### Formation energy, effective hole mass, electronic permittivity and volume per atom, computed for crystals that contain germanium

So what's in the table: 11 crystals that contain germanium, with formation energy, effective hole mass, electronic permittivity and volume per atom for each, worked out using r2SCAN+D3(BJ) in the unnamed plane-wave code.

| crystal | structure | formation energy (eV/atom) | hole mass (mₑ) | electronic relative permittivity | volume per atom (Å³) |
|---|---|---|---|---|---|
| HfGe5N8 | I-4 | -0.362 | 1.13 | 5.6 | 11.86 |
| Ca2SiGeN4 | I-4 | -1.187 | 1.05 | 4.9 | 12.36 |
| Th2SiGeO8 | I-4m2 | -3.347 | 1.41 | 3.6 | 13.85 |
| ZrGeO4 | I4_1/amd | -2.815 | 2.55 | 4.2 | 11.71 |
| Sr2SiGeN4 | I-4 | -1.094 | 1.31 | 5.0 | 13.53 |
| MgGeAsP | I2_12_12_1 | -0.369 | 0.26 | 9.1 | 22.95 |
| Hf2GeN4 | I-42d | -1.245 | 0.86 | 6.9 | 12.61 |
| Si3GeO8 | C2/m | -2.658 | 1.26 | 3.4 | 8.09 |
| Cd2SiGeN4 | I-4 | -0.457 | 1.09 | 5.6 | 12.26 |
| Zn2Ge2AsP3 | C2 | -0.262 | 0.19 | 11.0 | 20.20 |
| ZnGeP2 | I-42d | -0.282 | 0.21 | 10.5 | 19.60 |

Effective hole mass and electronic permittivity mostly pull in opposite directions in this table. One exception is HfGe5N8 against Ca2SiGeN4: HfGe5N8 has the larger effective hole mass (1.13 mₑ versus 1.05 mₑ), but its electronic permittivity is higher, 5.6 versus 4.9.